**Calculated defect formation energy and density of states near the Fermi level for point defects in crystals that contain titanium**

The table below lists the defect formation energy and density of states near the Fermi level of 8 point defects in crystals that contain titanium, calculated with r2SCAN in VASP 6.6.1.

<table>
<tr><th>crystal</th><th>crystal structure</th><th>defect</th><th>defect formation energy (eV)</th><th>DOS within 0.4 eV of the Fermi level (states/eV per atom)</th></tr>
<tr><td>Ti5Se4</td><td>I4/m</td><td>Se interstitial, cell of 28 atoms</td><td>5.65</td><td>0.68</td></tr>
<tr><td>Ti2Cd</td><td>I4/mmm</td><td>Ti vacancy, cell of 26 atoms</td><td>2.81</td><td>0.80</td></tr>
<tr><td>TiWSi3C5</td><td>P3m1</td><td>C vacancy (next to 3 Si and 1 W), cell of 39 atoms</td><td>1.80</td><td>0.26</td></tr>
<tr><td>Ti8C5</td><td>R-3m</td><td>C vacancy (site 1 of 3), cell of 25 atoms</td><td>0.83</td><td>0.57</td></tr>
<tr><td>HfTiSi3Ge</td><td>Cm</td><td>Ge vacancy (next to 4 Hf, 2 Si and 2 Ti), cell of 23 atoms</td><td>0.79</td><td>0.28</td></tr>
<tr><td>Ti3Al8Mo</td><td>Amm2</td><td>C interstitial, cell of 37 atoms</td><td>0.23</td><td>0.50</td></tr>
<tr><td>Hf2Ti2CN3</td><td>P4/mmm</td><td>Hf-on-Ti antisite, cell of 32 atoms</td><td>−0.17</td><td>0.34</td></tr>
<tr><td>TiW2CN2</td><td>P-6m2</td><td>N-on-C antisite, cell of 24 atoms</td><td>−0.28</td><td>0.18</td></tr>
</table>

The highest defect formation energy in the table belongs to the Se interstitial in Ti5Se4 (5.65 eV), whereas the lowest defect formation energy is found for the N-on-C antisite in TiW2CN2 (−0.28 eV). As a rule, though not without exceptions, a higher defect formation energy is accompanied by a higher density of states near the Fermi level. Against this tendency, the C vacancy in TiWSi3C5 has a higher defect formation energy than the C interstitial in Ti3Al8Mo (1.80 eV and 0.23 eV) but a lower density of states near the Fermi level (0.26 states/eV per atom and 0.50 states/eV per atom). All defects considered are neutral. Their energies refer to atoms exchanged with the pure elements.